The table lists effective electron mass and band gap for 14 crystals of three elements. All values were obtained from PBEsol+D3(BJ) calculations in SIESTA. Before the present calculations, each structure was relaxed with PBEsol.

| crystal | structure | electron mass (mₑ) | band gap (eV) |
|---|---|---|---|
| Li3Ag2F5 | Immm | 0.86 | 0.84 |
| AlB2N3 | I-4m2 | 0.43 | 3.02 |
| Si2GeN4 | Cc | 0.60 | 3.27 |
| AlGa5N6 | P3m1 | 0.19 | 2.21 |
| MgGeO3 | Pnma | 0.38 | 2.89 |
| Ga2BP3 | Imm2 | 0.33 | 0.69 |
| MgAl2C2 | P-3m1 | 0.36 | 1.63 |
| Ga3AsP2 | Cm | 0.16 | 1.05 |
| AlInAs2 | P-4m2 | 0.06 | 0.75 |
| SiCO4 | P2 | 0.65 | 6.47 |
| Cd4HgS5 | P3m1 | 0.10 | 0.73 |
| SrZnF4 | P4/mmm | 0.47 | 4.23 |
| SrLi4N2 | I4_1/amd | 0.26 | 0.99 |
| GaAgTe2 | I-42d | 0.04 | 0.38 |

Crystals with a larger effective electron mass tend to have a larger band gap as well. An exception is Li3Ag2F5, whose effective electron mass of 0.86 mₑ exceeds that of MgGeO3 (0.38 mₑ), yet whose band gap (0.84 eV) is smaller than that of MgGeO3 (2.89 eV). Among the 4 crystals that contain gallium, the mean effective electron mass is 0.18 mₑ. For all others it is 0.42 mₑ.